Table of density, mean nearest-neighbour distance and formation energy for crystals of space group Pm

This step of the workflow collects the density, mean nearest-neighbour distance and formation energy of 10 crystals of space group Pm, each calculated with PBE using CP2K 2026.2. Whether each of these crystals can be made is not something these calculations show, and some exist only on paper.

```
crystal	density (g/cm³)	mean nearest-neighbour distance (Å)	formation energy (eV/atom)
Zr3WSi4	7.07	2.57	-0.640
Ni3PtGe4	9.33	2.40	-0.319
Zr2Hf2Nb2C3N3	9.29	2.25	-1.305
Ni3IrSi4	7.77	2.32	-0.526
Ni2Pt2SiGe3	10.36	2.40	-0.414
Zr3HfNb2C3N3	8.22	2.26	-1.285
Cd4TeSeS2	5.01	2.63	-0.568
Ta2W3MoB2P2	13.58	2.28	-0.355
Si5Ge5Pb2	5.05	2.47	0.212
ReMoSbS2	8.03	2.45	-0.331
```

At 13.58 g/cm³, the density of Ta2W3MoB2P2 is the highest in this set, while Cd4TeSeS2 has the lowest density, 5.01 g/cm³. The mean nearest-neighbour distance mostly runs against the density, so that a higher density tends to come with a smaller mean nearest-neighbour distance. One exception is Ni2Pt2SiGe3 compared with Zr3HfNb2C3N3: its density is higher, 10.36 g/cm³ against 8.22 g/cm³, but its mean nearest-neighbour distance of 2.40 Å is larger than the 2.26 Å of Zr3HfNb2C3N3.